## Data memo: band gaps of crystals that contain nitrogen

Scope: 8 crystals that contain nitrogen. Quantities: band gaps. Method: PBE, run in CP2K. Before these calculations, all structures had been relaxed with PBEsol. The mean atomic mass is not a calculated result. It follows from the chemical formula.

```
crystal   structure  mean atomic mass (u)  band gap (eV)
Ga5In2N7      I-4m2                    48            0.8
Ta3CN2         Imm2                    97            0.0
AlN        P6_3/mmc                    20            3.5
Ti2CrN3        C2/m                    32            0.0
HfV4CN4         R3m                    45            0.0
SiC5N8          I-4                    14            2.8
Al5Ga3N8         Pm                    29            3.3
Hf2Mo2CN       Cmmm                    96            0.0
```

Sorting by band gap shows a tendency: a larger band gap is usually paired with a lower mean atomic mass. Compare Ga5In2N7 and Ti2CrN3. The band gap is 0.8 eV for Ga5In2N7 and 0.0 eV for Ti2CrN3, and the mean atomic mass is 48 u for Ga5In2N7 and 32 u for Ti2CrN3. The crystal with the larger band gap thus has the higher mean atomic mass, against the tendency.

Band gaps calculated with PBE are usually smaller than measured ones.